GPAW 26.7.0 calculations at the r2SCAN+D3(BJ) level provide the lattice parameter a and band gap listed here for 11 crystals of space group Pnma.

| crystal | a (Å) | band gap (eV) |
|---|---|---|
| AsSI | 8.510 | 1.55 |
| ScHO2 | 10.274 | 5.25 |
| BiSCl | 7.809 | 2.14 |
| SbSI | 8.639 | 1.91 |
| BiSeI | 8.800 | 1.85 |
| SbSeI | 8.839 | 1.64 |
| HgO | 6.680 | 1.43 |
| BiSI | 8.600 | 2.12 |
| SeC | 7.992 | 2.61 |
| BaI2 | 8.929 | 3.76 |
| BaCl2 | 7.844 | 5.52 |

No clear relation between band gap and lattice parameter a can be seen in this table. The largest lattice parameter a in the table belongs to ScHO2 (10.274 Å), the smallest to HgO (6.680 Å).